This table covers 20 crystals of space group Pm that contain carbon. It shows mean nearest-neighbour distance, density and formation energy. Each value is an r2SCAN result from VASP 6.6.1.

```
crystal       mean nearest-neighbour distance (Å)  density (g/cm³)  formation energy (eV/atom)
TaSi3Ge2C2                                  2.052             5.78                        0.26
Ta3Nb3CN5                                   2.085            10.82                       -1.23
TiTa2VC2                                    2.098            10.45                       -0.68
Si3Sn2C3                                    1.933             4.37                        0.72
Hf2Nb2CN3                                   2.200            10.88                       -1.49
SiC3N4                                      1.491             3.34                        0.20
Hf6CN3                                      2.266            13.37                       -1.52
Zr5Hf3C2N6                                  2.272             9.42                       -1.80
ZrNb3C2N2                                   2.230             7.56                       -0.85
TaNbW2C2N2                                  2.209            13.50                       -0.76
Zr2CN                                       2.312             6.88                       -1.40
Si6GeSn2PbC6                                1.978             5.26                        0.36
TaSiC2                                      1.942             7.89                       -0.03
Si2GeSnPbC3                                 2.033             6.37                        0.57
TiTa2CN2                                    2.089            10.96                       -1.06
TiTa2Nb3C6                                  2.208             9.53                       -0.79
Si5C7                                       1.729             3.31                        0.49
HfSi7C8                                     1.896             4.45                       -0.26
WSiC2                                       1.909             8.40                        0.25
Ti4Ta2NbMoC8                                2.185             8.21                       -0.81
```

Of all the crystals here, Si3Sn2C3 has the highest formation energy. Its value is 0.72 eV/atom. The lowest formation energy is that of Zr5Hf3C2N6, -1.80 eV/atom. Crystals with a higher formation energy mostly have a smaller mean nearest-neighbour distance. The trend is not strict.

Not every crystal fits. TaNbW2C2N2 has a higher formation energy than Ta3Nb3CN5 (-0.76 eV/atom against -1.23 eV/atom), but a larger mean nearest-neighbour distance (2.209 Å against 2.085 Å). The 9 crystals that contain silicon have a mean formation energy of 0.28 eV/atom. The others average -1.13 eV/atom.